The table below lists the density and band gap of 10 crystals of space group P2_1/m that contain oxygen, as they were calculated with r2SCAN in the unnamed code.

| crystal | density (g/cm³) | band gap (eV) |
|---|---|---|
| CsAsH2O4 | 3.7 | 4.822 |
| SrSO3 | 3.9 | 4.932 |
| BaTiO3 | 4.4 | 4.402 |
| BeGa2O4 | 4.5 | 3.482 |
| SrSeO3 | 4.7 | 4.231 |
| WMoO6 | 5.6 | 0.465 |
| PbSO3 | 6.5 | 3.744 |
| PbSeO3 | 6.9 | 3.451 |
| ZnPbO2 | 7.5 | 2.269 |
| InAg2AuO2 | 8.2 | 0.000 |

Crystals with a larger band gap tended to have a lower density. An exception was found in PbSeO3 and WMoO6. Although the band gap was larger for PbSeO3 (3.451 eV) than for WMoO6 (0.465 eV), the density of PbSeO3 was higher: 6.9 g/cm³ against 5.6 g/cm³.

A similar band gap did not mean a similar density. The crystals BeGa2O4 and PbSeO3 had a band gap of 3.482 eV and 3.451 eV, but a density of 4.5 g/cm³ and 6.9 g/cm³. Averaged over the 3 crystals that contain lead, the density came to 7.0 g/cm³, against 5.0 g/cm³ for the remaining crystals. The highest density in the table was that of InAg2AuO2, 8.2 g/cm³, and the lowest was that of CsAsH2O4, 3.7 g/cm³.